Results for germanium-doped crystals that contain oxygen: maximum gap near the Fermi level, substitution energy and maximum atomic spin moment

This table contains maximum gap near the Fermi level, substitution energy and maximum atomic spin moment of 6 germanium-doped crystals that contain oxygen, computed at the r2SCAN level with the unnamed plane-wave code.

```
crystal   crystal structure                      defect  max. gap near the Fermi level (eV)  substitution energy (eV)  max. spin moment of an atom (μB)
Ba3Nb2O8               R-3m  Ge-doped, cell of 26 atoms                                5.05                     6.125                               0.4
Li2PNO2              Cmc2_1  Ge-doped, cell of 36 atoms                                5.27                     4.679                               0.5
Nb2O5                  C2/c  Ge-doped, cell of 28 atoms                                2.00                     6.554                               0.7
Y2O3                   C2/m  Ge-doped, cell of 45 atoms                                1.78                    10.098                               0.8
BiPO5                    Cc  Ge-doped, cell of 42 atoms                                1.69                     1.749                               0.1
TaBiO4                  P-1  Ge-doped, cell of 24 atoms                                1.26                     1.488                               0.2
```

Crystals with a larger maximum atomic spin moment mostly have a higher substitution energy as well. An exception is seen for Ge-doped Li2PNO2 and Ge-doped Ba3Nb2O8: Ge-doped Li2PNO2 has the larger maximum atomic spin moment of the two (0.5 μB against 0.4 μB), yet its substitution energy is lower (4.679 eV against 6.125 eV). Ge-doped Y2O3 shows the largest maximum atomic spin moment of the table and Ge-doped BiPO5 the smallest.

All defects are taken as neutral. Their energies refer to atoms exchanged with the pure elements.